This table gives calculated values, not measured ones: the effective electron mass and minimum direct gap of 9 crystals that contain sodium, obtained with LDA in CP2K. A relaxation with PBE precedes these calculations and supplies the crystal structures. The calculations do not produce the mean atomic mass. It comes directly from the chemical formula.

```
crystal,structure,mean atomic mass (u),electron mass (mₑ),minimum direct gap (eV)
NaNO3,R-3c,17.00,2.4,3.2
RbNa3F4,Cmmm,28.80,0.9,5.2
NaLaZr2O6,Amm2,44.03,0.7,3.7
Na5AgF6,P2/m,28.07,0.7,2.2
Na3AsSe4,P-42_1c,57.47,0.5,0.4
Rb3NaH4,Pmmm,35.43,0.4,1.8
Na2AgBi3S6,C2/m,81.10,0.2,1.2
Na2Bi2TeS3,Cm,85.97,0.2,1.1
NaAlAsI,Fmmm,62.95,0.1,1.1
```

- Ranking the crystals by effective electron mass and by minimum direct gap gives broadly similar orders, with a larger effective electron mass usually meaning a larger minimum direct gap.
- Counter to this tendency, the minimum direct gap of Na3AsSe4 (0.4 eV) is smaller than that of Na2AgBi3S6 (1.2 eV), even though the effective electron mass of Na3AsSe4 is larger (0.5 mₑ vs 0.2 mₑ).
- The minimum direct gap ranges from 0.4 eV for Na3AsSe4 to 5.2 eV for RbNa3F4.